**Table of work function and density of states near the Fermi level for films with (010) faces**

Using GPAW with LDA, we computed work function and density of states near the Fermi level for 10 films with (010) faces. The values follow. Structures were relaxed beforehand with PBE.

| crystal | crystal structure | film | work function (eV) | DOS within 0.2 eV of the Fermi level (states/eV per atom) |
|---|---|---|---|---|
| Cr2SbAs(010) | – | 7 Å, Sb at the surface | 5.0 | 0.80 |
| MoSi2C3(010) | Imm2 | 14.5 Å | 5.5 | 0.38 |
| ScMnAu4(010) | C2/m | 7.2 Å | 4.3 | 0.59 |
| RhSi(010) | P2_1/c | 6.9 Å | 4.9 | 0.32 |
| TiSi(010) | Cmmm | 8.4 Å | 3.9 | 0.87 |
| TaW(010) | Imma | 4.6 Å | 4.8 | 1.20 |
| TaNbAsP(010) | Imm2 | 5.1 Å | 4.7 | 1.00 |
| Sc2Pt3Si2(010) | Pbam | 13.1 Å | 3.9 | 0.41 |
| Ta2NbC3(010) | Immm | 9.0 Å | 4.0 | 0.35 |
| HfTiSi2(010) | Pmc2_1 | 5.1 Å | 4.4 | 1.13 |

The work function and the density of states near the Fermi level show no clear relation in this table.